# Table of mean nearest-neighbour distance and density: crystals that contain indium

Below are the mean nearest-neighbour distance and density of 7 crystals that contain indium, as calculated using MACE-MPA-0 in MACE. Mean atomic mass is included for reference. It is set by the formula and is not a calculated quantity.

```
crystal,structure,mean nearest-neighbour distance (Å),density (g/cm³),mean atomic mass (u)
InSn,R-3m,3.374,7.08,116.8
InSn,P3m1,3.374,7.03,116.8
InCoO3,P6_3/mmc,2.027,6.06,44.4
Y2In,P6_3/mmc,3.200,5.72,97.5
In3SbAs2,Imm2,2.712,5.37,102.7
Al2In3BiAs4,R3m,2.605,5.26,90.7
Ga5InAs4P2,R3,2.444,4.81,68.8
```

A higher mean atomic mass tends to go with a larger mean nearest-neighbour distance, although not in every case. Compare In3SbAs2 with Y2In: mean atomic mass 102.7 u against 97.5 u, mean nearest-neighbour distance 2.712 Å against 3.200 Å. Here the higher mean atomic mass comes with a smaller mean nearest-neighbour distance, contrary to the tendency.